### Worked example: the minimum direct gap and surface energy of films with (001) faces that contain oxygen

The following table gives calculated values for the minimum direct gap and surface energy of 10 films with (001) faces that contain oxygen. The calculations were carried out in Quantum ESPRESSO 7.5 with PBE.

<table>
<tr><th>crystal</th><th>crystal structure</th><th>film</th><th>minimum direct gap (eV)</th><th>surface energy (J/m²)</th></tr>
<tr><td>Al2Ga2SiO8(001)</td><td>C2/m</td><td>7.5 Å</td><td>1.575</td><td>1.362</td></tr>
<tr><td>Ba2SnO4(001)</td><td>I4/mmm</td><td>20.2 Å</td><td>2.357</td><td>0.480</td></tr>
<tr><td>ScTaO4(001)</td><td>P2/c</td><td>7.7 Å</td><td>3.011</td><td>1.334</td></tr>
<tr><td>NbAlO4(001)</td><td>C2/m</td><td>12.4 Å</td><td>3.336</td><td>0.689</td></tr>
<tr><td>MgSiO3(001)</td><td>Pnma</td><td>4.8 Å</td><td>3.408</td><td>1.051</td></tr>
<tr><td>NaBiO2(001)</td><td>C2/c</td><td>4.8 Å</td><td>2.385</td><td>0.255</td></tr>
<tr><td>Ga2Ge2O7(001)</td><td>C2/c</td><td>9.3 Å</td><td>2.827</td><td>0.811</td></tr>
<tr><td>Y2HfO5(001)</td><td>Cmcm</td><td>16.3 Å</td><td>3.230</td><td>1.242</td></tr>
<tr><td>ZrTiO4(001)</td><td>P2_1</td><td>5.1 Å</td><td>2.820</td><td>2.054</td></tr>
<tr><td>BaO2(001)</td><td>I4/mmm</td><td>13.8 Å</td><td>2.426</td><td>0.222</td></tr>
</table>

For the crystals listed, surface energy and minimum direct gap appear to be unrelated. The surface energy ranges from 0.222 J/m² for BaO2(001) to 2.054 J/m² for ZrTiO4(001).